Below you will find 9 crystals that contain barium. Their Debye temperature and mean nearest-neighbour distance were calculated with MACE-MPA-0, and MACE 0.3.16 was the program used.

| crystal | structure | elastic Debye temperature (K) | mean nearest-neighbour distance (Å) |
|---|---|---|---|
| BaSrZrTiO6 | F-43m | 514.84 | 2.18 |
| BaSn2PbO6 | Pmm2 | 416.47 | 2.20 |
| Ba3Ru2O7 | I4/mmm | 357.07 | 2.23 |
| BaSnSeO2 | P4/mmm | 323.69 | 2.47 |
| Ba2Si3 | Imm2 | 218.18 | 2.75 |
| BaEu3O4 | Pm-3m | 328.43 | 2.62 |
| BaPb5 | P6/mmm | 112.23 | 3.34 |
| Ba2LiReO6 | Fm-3m | 323.84 | 2.14 |
| BaSrHfTiO6 | Pmm2 | 490.79 | 2.13 |

As a general pattern, the Debye temperature tends to be lower where the mean nearest-neighbour distance is larger. Some crystals may not follow it. Exceptions do occur, such as BaSn2PbO6 compared with Ba2LiReO6. With 2.20 Å against 2.14 Å, BaSn2PbO6 has the larger mean nearest-neighbour distance, but its Debye temperature (416.47 K) is higher than that of Ba2LiReO6 (323.84 K). Compare BaSrZrTiO6 and Ba2LiReO6: their mean nearest-neighbour distance is nearly the same (2.18 Å and 2.14 Å), but their Debye temperature differs clearly (514.84 K and 323.84 K). Looking down the column, BaPb5 has the largest mean nearest-neighbour distance in the table (3.34 Å), while BaSrHfTiO6 has the smallest (2.13 Å).